The following table gives the calculated substitution energy and change in volume per atom for each of 14 point defects in crystals that contain selenium. All values were obtained with PET-OMat-S+D3(BJ) in UPET 0.3.1.

```
crystal,crystal structure,defect,substitution energy (eV),change in volume (%)
Ga4Se3S,P3m1,"Sb-doped, cell of 32 atoms",1.98,1.4
MgZn2SeS2,P3m1,"P-doped, +1.5% biaxial strain in the (0001) plane, cell of 24 atoms",1.88,-0.5
MoSeS,Pm,"Sb-doped, cell of 24 atoms",1.48,0.9
InSb3Te4Se2,P1,"P-doped, cell of 30 atoms",1.16,-1.3
Bi3Te2Se,P3m1,"P-doped, cell of 36 atoms",1.01,-1.4
Pt3SnSe2S6,P3m1,"I-doped, cell of 36 atoms",0.59,1.5
WSe2,P6_3/mmc,"Cl-doped, cell of 24 atoms",0.30,-0.3
BiSbTe2Se,Cm,"Ge-doped, cell of 30 atoms",0.29,-2.1
Sn3Se5S,P3m1,"I-doped, cell of 36 atoms",-0.03,2.7
SrSe,rock salt,"Cl-doped, cell of 32 atoms",-0.26,-0.6
ZrSnSe2S2,Pm,"I-doped, cell of 24 atoms",-0.52,3.1
Sn2Se3S,P2/m,"Cl-doped, cell of 24 atoms",-0.83,-0.6
Hf2TiSe3S3,P3m1,"Cl-doped, cell of 36 atoms",-1.09,0.0
PtSn2Se6,P-3m1,"Hf-doped, cell of 36 atoms",-2.44,0.0
```

Among these crystals, I-doped ZrSnSe2S2 has the largest change in volume per atom and Ge-doped BiSbTe2Se the smallest. No clear tendency links the substitution energy with the change in volume per atom in this set of crystals.

All defects considered here are neutral. Their energies are given for atoms exchanged with the pure elements.